### Net spin moments per atom of crystals that contain gold

The net spin moments per atom of 11 crystals that contain gold, calculated at the PBE level with FLEUR MaX-R8.1, are listed in the table. All calculations were carried out on structures previously relaxed with PBEsol. The mean atomic mass is not a calculated result but follows directly from the chemical formula.

```
crystal	structure	net moment per atom (μB)	mean atomic mass (u)
AuIr	WC type	0.00	194.59
Nd2GaAu2Bi	P-6m2	1.21	160.19
EuAg3Au2	Cmmm	1.18	144.92
Gd2AuSn4	P-4m2	2.00	140.90
CoAu	R-3m	0.88	127.95
MnAu	C2/m	0.00	125.95
Co3Au	Cu3Au type	1.29	93.44
Mn2ZnAu	P4/mmm	0.00	93.06
ErCoAuB2	I-4m2	0.50	88.96
NiAuO2	P6_3/mmc	0.23	71.92
Mn2Al4CoAu	Pmmm	0.56	59.21
```

Within this table, the mean atomic mass shows no systematic dependence on the net spin moment per atom. For the 3 crystals that contain manganese, the net spin moment per atom averages 0.19 μB, against 0.91 μB for all other entries.